Table: work function and density of states near the Fermi level of films with (110) faces that contain palladium

For 7 films with (110) faces that contain palladium, we calculated the work function and density of states near the Fermi level with PBE, using CP2K. The results are collected in the following table. Before these calculations, all structures were relaxed with PBEsol.

```
crystal          crystal structure                    film  work function (eV)  DOS within 0.2 eV of the Fermi level (states/eV per atom)
SrPdPtAs2(110)              P4/nmm                   8.9 Å                 3.9                                                      0.446
Hf2Pd(110)                  I4/mmm                  11.5 Å                 3.9                                                      0.767
Fe2PdPt(110)                  Pmmm                   6.5 Å                 4.8                                                      0.811
Sc2GaPd2Sb(110)                  –  9 Å, Ga at the surface                 3.4                                                      0.537
NiPdSi2(110)                Pmc2_1                   8.8 Å                 4.7                                                      0.382
TiZn2Pd(110)                P4/mmm                   4.2 Å                 4.4                                                      0.944
LiInAgPd(110)                F-43m                   9.0 Å                 4.2                                                      0.448
```

TiZn2Pd(110) has the highest density of states near the Fermi level of all entries (0.944 states/eV per atom), while NiPdSi2(110) has the lowest (0.382 states/eV per atom). If you sort the crystals by density of states near the Fermi level, the work function does not rise or fall in any clear pattern.